## Table of mean nearest-neighbour distance, effective electron mass and minimum direct gap for crystals that contain scandium

This section collects mean nearest-neighbour distance, effective electron mass and minimum direct gap for 8 crystals that contain scandium. All values are my own PW91 results from GPAW.

```
crystal             mean nearest-neighbour distance (Å)  electron mass (mₑ)  minimum direct gap (eV)
Lu2ScAlO6 (P4/mmm)                                 2.04                0.49                     2.96
Y2ScAlO6 (P4/mmm)                                  2.04                0.50                     2.63
ScInN2 (R-3m)                                      2.28                0.72                     2.40
ScAlInN3 (P3m1)                                    2.19                0.54                     2.25
ScAlGaN3 (P3m1)                                    2.13                0.48                     2.10
ScTaGe2O6 (Fm-3m)                                  2.16                0.29                     1.63
YScAlN3 (P3m1)                                     2.23                0.29                     1.56
ScGaAsP (P3m1)                                     2.47                0.09                     0.88
```

The effective electron mass is largest for ScInN2 and smallest for ScGaAsP. Crystals with a larger minimum direct gap mostly have a larger effective electron mass as well. Lu2ScAlO6 and ScInN2 go against this: Lu2ScAlO6 has the larger minimum direct gap of the two (2.96 eV against 2.40 eV), yet its effective electron mass is smaller (0.49 mₑ against 0.72 mₑ). Mean effective electron mass: 0.51 mₑ for the 4 crystals that contain nitrogen, 0.34 mₑ for the rest.